# Crystals of space group C2: formation energy, volume per atom and Debye temperature from calculation

The table below lists the formation energy, volume per atom and Debye temperature of 16 crystals of space group C2, all calculated with PBEsol in the unnamed code.

| crystal | formation energy (eV/atom) | volume per atom (Å³) | elastic Debye temperature (K) |
|---|---|---|---|
| Si3CO8 | -2.347 | 11.7 | 615 |
| Nb3AsP2 | -0.984 | 16.1 | 515 |
| LaYNb2O8 | -3.218 | 12.8 | 455 |
| YScTa2O8 | -3.266 | 11.5 | 453 |
| LuYTa2O8 | -3.313 | 11.9 | 433 |
| AlGaP2O8 | -2.429 | 14.7 | 401 |
| Hf6Ta2Si2GeC | -0.521 | 16.7 | 385 |
| Li2Ga2SeS3 | -1.007 | 20.5 | 301 |
| AlGaP2S8 | -0.467 | 21.7 | 298 |
| SnSiO4 | -2.066 | 17.8 | 252 |
| InCuSeS | -0.400 | 22.4 | 237 |
| AlAgSiTe2Se2 | -0.337 | 26.8 | 215 |
| Ge3SnS8 | -0.339 | 24.6 | 213 |
| MgGa2Te2Se2 | -0.590 | 28.2 | 205 |
| In2Ag2TeSe3 | -0.327 | 28.6 | 171 |
| Li2In4Bi2Se3S | -0.490 | 28.7 | 168 |

Of all entries, Li2In4Bi2Se3S has the lowest Debye temperature at 168 K, whereas Si3CO8 reaches 615 K, the highest Debye temperature listed. Moving to entries with a larger volume per atom, one usually finds that the Debye temperature is lower. One deviation concerns Nb3AsP2 and LuYTa2O8, where the volume per atom is larger for Nb3AsP2 (16.1 Å³, compared with 11.9 Å³ for LuYTa2O8) but the Debye temperature of Nb3AsP2 (515 K) is higher than that of LuYTa2O8 (433 K). A similar volume per atom does not guarantee a similar Debye temperature: Si3CO8 and LuYTa2O8 have 11.7 Å³ and 11.9 Å³, respectively, but 615 K and 433 K.